With r2SCAN in VASP 6.6.1, the density, volume per atom and band gap were calculated for 15 crystals that contain barium. The results are listed in the table. The mean atomic mass was not calculated here. It is given by the chemical formula alone.

| crystal | structure | density (g/cm³) | volume per atom (Å³) | band gap (eV) | mean atomic mass (u) |
|---|---|---|---|---|---|
| Ba2CoMoO6 | Fm-3m | 6.7 | 13.077 | 0.000 | 52.6 |
| Ba2GaFeO4F2 | I4/mmm | 6.4 | 13.102 | 0.445 | 50.2 |
| Ba2YCu3O7 | Pmmm | 6.4 | 13.236 | 0.000 | 51.2 |
| Ba3Ti2SnO9 | P4/mmm | 6.4 | 13.241 | 2.210 | 51.4 |
| Ba2LiReO6 | Fm-3m | 7.0 | 13.400 | 2.155 | 56.4 |
| Ba3HfNb2O9 | P4/mmm | 7.3 | 13.996 | 0.000 | 61.4 |
| Ba2TiSi2O8 | P4bm | 4.4 | 14.674 | 4.420 | 39.0 |
| Ba2Ca2Zn3HgO8 | P4/mmm | 6.0 | 15.297 | 0.000 | 55.0 |
| BaSb2O6 | P-31m | 5.6 | 15.816 | 3.725 | 53.0 |
| Ba2HfO4 | I4/mmm | 7.3 | 16.787 | 3.818 | 73.9 |
| BaMg14Ga | Amm2 | 2.3 | 24.228 | 0.000 | 34.2 |
| BaHfGe2Cl | Cc | 6.2 | 26.531 | 0.000 | 99.3 |
| Ba4Y2ScInSe10 | Cm | 5.2 | 29.880 | 1.893 | 93.1 |
| BaBi2 | Cmcm | 8.1 | 37.751 | 0.000 | 185.1 |
| Ba2PI | R-3m | 4.4 | 40.761 | 1.562 | 108.1 |

The mean atomic mass and the volume per atom tend to rise together. A higher mean atomic mass is mostly found with a larger volume per atom. One exception is Ba2LiReO6 compared with BaMg14Ga: Ba2LiReO6 has the higher mean atomic mass of the two (56.4 u against 34.2 u), yet its volume per atom is smaller (13.400 Å³ against 24.228 Å³). A further exception is given by Ba2CoMoO6 and Ba2TiSi2O8. The mean atomic mass of Ba2CoMoO6 is higher, 52.6 u compared with 39.0 u. Its volume per atom, however, is smaller: 13.077 Å³ for Ba2CoMoO6, 14.674 Å³ for Ba2TiSi2O8.